Below, the minimum direct gaps of 11 crystals that contain oxygen are shown. These values were obtained from HSE06 calculations in VASP. Before these calculations, the structures had been relaxed with PBEsol. The column of mean atomic mass comes from the formula, not from the calculations.

```
crystal                    minimum direct gap (eV)  mean atomic mass (u)
ScAl2GaO6 (P-3m1)                             5.16                  26.5
RbScTiO4 (I4mm)                               3.87                  34.6
HfTi3O8 (C2/m)                                3.43                  37.5
Ca2ZrTiO6 (Fm-3m)                             4.06                  31.5
Si3GeO8 (P3)                                  6.50                  23.7
LiAuRe2O8 (I-4)                               2.30                  58.7
GeSiO3 (cubic perovskite)                     3.53                  29.7
SnO2 (fluorite)                               3.00                  50.2
ScBiO3 (Pnma)                                 3.96                  60.4
CrCdO4 (I4_1/amd)                             3.50                  38.1
BaSrTiPbO6 (F-43m)                            3.27                  57.6
```

Crystals with a larger minimum direct gap mostly have a lower mean atomic mass. This is a tendency, not a strict rule. ScBiO3 is an exception. Its minimum direct gap is larger than that of HfTi3O8 (3.96 eV against 3.43 eV). Yet its mean atomic mass, 60.4 u, is higher than that of HfTi3O8, 37.5 u. At the top of the range in minimum direct gap stands Si3GeO8, with 6.50 eV. At the bottom stands LiAuRe2O8, with 2.30 eV.